### Results for crystals that contain lanthanum: band gaps

For 6 crystals that contain lanthanum, I calculated the band gaps with PBE0 in PySCF, and the results are in the table below. These calculations start from structures that had already been relaxed with r2SCAN. Keep in mind that the mean atomic mass comes from the formula, not from the calculations.

```
crystal  structure  mean atomic mass (u)  band gap (eV)
LaCuSO      P4/nmm                    63            3.6
LaTeCl      P4/nmm                   101            1.8
LaCuSeO     P4/nmm                    74            3.2
LaCuTeO     P4/nmm                    87            2.9
LaBr3       P6_3/m                    95            5.4
LaAuPb      P6_3mc                   181            0.0
```

Broadly speaking, a crystal with a larger band gap has a lower mean atomic mass, but the pattern is not strict. LaBr3 and LaCuSeO go the other way. The band gap is 5.4 eV for LaBr3 and 3.2 eV for LaCuSeO, so larger for LaBr3, but the mean atomic mass of LaBr3 is higher, 95 u against 74 u.